This report covers 7 crystals of three elements. For each of them I calculated the minimum optical phonon frequency, volume per atom and Fermi velocity with PBEsol in VASP, and the table gives the values.

```
crystal	structure	min. optical phonon at Γ (cm⁻¹)	volume per atom (Å³)	mean Fermi velocity (×10⁵ m/s)
InCuAu2	Pmmm	43.9	16.58	11.153
AgPd2Bi	Heusler	106.2	17.65	7.565
Ti2NiMo	P4/mmm	114.1	14.22	2.936
Al2NiCu	Heusler	142.6	12.25	10.372
CoRuMo2	P4/mmm	144.4	13.45	4.605
AlOs2Mo	Heusler	177.9	14.18	3.577
VWN2	Pmm2	218.0	9.27	4.023
```

Broadly, a crystal with a larger volume per atom has a lower minimum optical phonon frequency in these results. The trend fails for AlOs2Mo and Al2NiCu. AlOs2Mo leads in volume per atom, 14.18 Å³ to 12.25 Å³, and yet its minimum optical phonon frequency of 177.9 cm⁻¹ is higher than the 142.6 cm⁻¹ of Al2NiCu. Among these results, VWN2 has the smallest volume per atom (9.27 Å³) and AgPd2Bi the largest volume per atom (17.65 Å³).